# Mean nearest-neighbour distance and formation energy calculated for crystals that contain ruthenium

The table below lists the mean nearest-neighbour distance and formation energy of 17 crystals that contain ruthenium, all calculated with PET-OMat-S in UPET.

| crystal | mean nearest-neighbour distance (Å) | formation energy (eV/atom) |
|---|---|---|
| Ta4CrRu3N4 (I4mm) | 2.1375 | -0.6538 |
| NbRuN2 (P-6m2) | 2.1952 | -0.0851 |
| RuPbP2 (R3m) | 2.3612 | 0.0541 |
| PdRuSi (Amm2) | 2.3894 | -0.4172 |
| Ga3Ru (P4_2/mnm) | 2.4749 | -0.3566 |
| NiRuSi2 (P4/mmm) | 2.4797 | -0.4289 |
| Co6NiRu (Pm) | 2.4838 | 0.0825 |
| CoNiRu (P2_1/m) | 2.5095 | 0.1353 |
| AlCoNiRu (F-43m) | 2.5210 | -0.1733 |
| Al4Co2RhRu (I4/mmm) | 2.5239 | -0.7446 |
| Cu3Ru (Fm-3m) | 2.5344 | 0.3176 |
| Ti2TaRu3Ge3 (Amm2) | 2.5490 | -0.5333 |
| Al8CoNiPt2Ru4 (I4/mmm) | 2.5781 | -0.7788 |
| Cu3Ru (Cu3Au type) | 2.6065 | 0.2892 |
| NiRu5 (P-6m2) | 2.6089 | 0.0480 |
| NbCo2Ru (Pmm2) | 2.6158 | -0.1282 |
| Sc4AlRu3 (Im-3m) | 2.8127 | -0.5251 |

Across the table, the formation energy ranges from -0.7788 eV/atom for Al8CoNiPt2Ru4 to 0.3176 eV/atom for Cu3Ru (Fm-3m). Here the mean nearest-neighbour distance and the formation energy appear to be largely unrelated. Close agreement in mean nearest-neighbour distance between Al4Co2RhRu (2.5239 Å) and Cu3Ru (Fm-3m) (2.5344 Å) is not matched by their formation energy, which is -0.7446 eV/atom and 0.3176 eV/atom.